# Band gap and net spin moment per atom for a set of crystals that contain sulfur

Listed here are 7 crystals that contain sulfur together with their band gap and net spin moment per atom. The calculations used PBE+U as implemented in GPAW. Geometries come from a prior relaxation with PBE. Unlike the other columns, the mean atomic mass needs no calculation beyond the formula.

| crystal | structure | mean atomic mass (u) | band gap (eV) | net moment per atom (μB) |
|---|---|---|---|---|
| FeCo3S8 | R-3 | 40.8 | 0.0 | 0.4 |
| LaCoSO2 | Pmm2 | 52.4 | 0.0 | 0.4 |
| MnCu2SnS4 | I-42m | 53.6 | 0.2 | 0.6 |
| FeSO4 | Cmcm | 25.3 | 3.5 | 0.7 |
| MnFeS2O8 | C2/m | 25.2 | 3.5 | 0.8 |
| MnSO4 | Cmcm | 25.2 | 3.6 | 0.8 |
| MnZnSO | P3m1 | 42.1 | 0.6 | 1.2 |

Crystals with a larger band gap mostly have a larger net spin moment per atom as well. FeSO4 and MnZnSO go against this: FeSO4 has the larger band gap of the two (3.5 eV against 0.6 eV), yet its net spin moment per atom is smaller, 0.7 μB against 1.2 μB. Split by whether they contain manganese, the crystals differ in mean net spin moment per atom: 0.8 μB for those 4, 0.5 μB for the others.

These results say nothing about whether every crystal here can be made. Some are known only on paper.